**Maximum atomic spin moments of crystals that contain zinc**

For 6 crystals that contain zinc, maximum atomic spin moments were computed at the LDA level with Quantum ESPRESSO, as listed below. Structures were relaxed beforehand with PBEsol. The mean atomic mass is not a calculated result. It follows from the formula.

```
crystal     structure  max. spin moment of an atom (μB)  mean atomic mass (u)
Li4ZnFeO4       P-3m1                               3.4                  21.3
ZnCoO2             Cm                               2.1                  39.1
Mn3Zn5Ag2      P4/mmm                               2.7                  70.7
ZnCuF4           Cmmm                               0.7                  34.2
Zn5CoO6          P3m1                               2.4                  40.2
MnZn3      Cu3Au type                               2.4                  62.8
```

Sorting by maximum atomic spin moment gives no recognizable pattern in mean atomic mass. Li4ZnFeO4 has the largest maximum atomic spin moment in the table, 3.4 μB, and ZnCuF4 the smallest, 0.7 μB.